## Calculated maximum atomic spin moment and work function for films with (001) faces

The table lists the maximum atomic spin moment and work function of 9 films with (001) faces, all calculated with PBEsol in SIESTA 5.4.2. Before these calculations, the structures had been relaxed with PBE.

| crystal | crystal structure | film | max. spin moment of an atom (μB) | work function (eV) |
|---|---|---|---|---|
| Fe(001) | bcc | 5.7 Å | 3.11 | 3.5 |
| Cr3Se4(001) | C2/m | 17.2 Å | 3.62 | 4.8 |
| FeCoRu(001) | – | 12 Å, Ru at the surface | 2.54 | 5.3 |
| AlCo2Cu2(001) | I4/mmm | 21.9 Å | 0.86 | 4.4 |
| Ti3Al2Cu(001) | P2/m | 13.6 Å | 0.80 | 4.2 |
| Ni3Pd2(001) | C2/m | 5.5 Å | 0.88 | 4.5 |
| Ni(001) | fcc | 7.0 Å | 0.72 | 4.8 |
| Fe2CuAuBi2(001) | P-4m2 | 15.2 Å | 2.83 | 3.8 |
| V4GaS8(001) | F-43m | 9.8 Å | 1.39 | 5.1 |

There is no clear pattern between work function and maximum atomic spin moment across these crystals. The largest work function belongs to FeCoRu(001), at 5.3 eV, and the smallest work function to Fe(001), at 3.5 eV.